# Crystals of space group P3m1, calculated formation energy and minimum direct gap

The table below lists the formation energy and minimum direct gap of 14 crystals of space group P3m1, calculated with TPSS in VASP. The mean atomic mass column was taken from the formula, not from the calculations.

```
crystal     mean atomic mass (u)  formation energy (eV/atom)  minimum direct gap (eV)
B6Sb5P                     58.72                       0.336                     0.51
TiSiC2                     24.99                      -0.191                     0.99
Al3Sb2P                    59.24                      -0.224                     0.50
MgCd2AsP                   71.00                      -0.244                     0.25
AlInAsP                    61.92                      -0.336                     0.89
Pb2SeS                    131.36                      -0.473                     1.30
Cd3TeSeS                   95.98                      -0.510                     0.20
Al6SbP5                    36.54                      -0.510                     0.55
Cd2SeS                     83.96                      -0.602                     0.90
Zn2SeS                     60.45                      -0.713                     1.66
Cs3SbAsI9                 124.11                      -0.977                     1.75
Al5InN6                    27.81                      -1.155                     1.28
Cs3SbAsBr9                 93.90                      -1.243                     2.22
Cs3SbAsCl9                 65.32                      -1.414                     2.71
```

Crystals with a higher formation energy generally had a smaller minimum direct gap. TiSiC2 and Cd3TeSeS went against this trend. TiSiC2 had the higher formation energy of the two (-0.191 eV/atom against -0.510 eV/atom), yet its minimum direct gap was larger: 0.99 eV against 0.20 eV.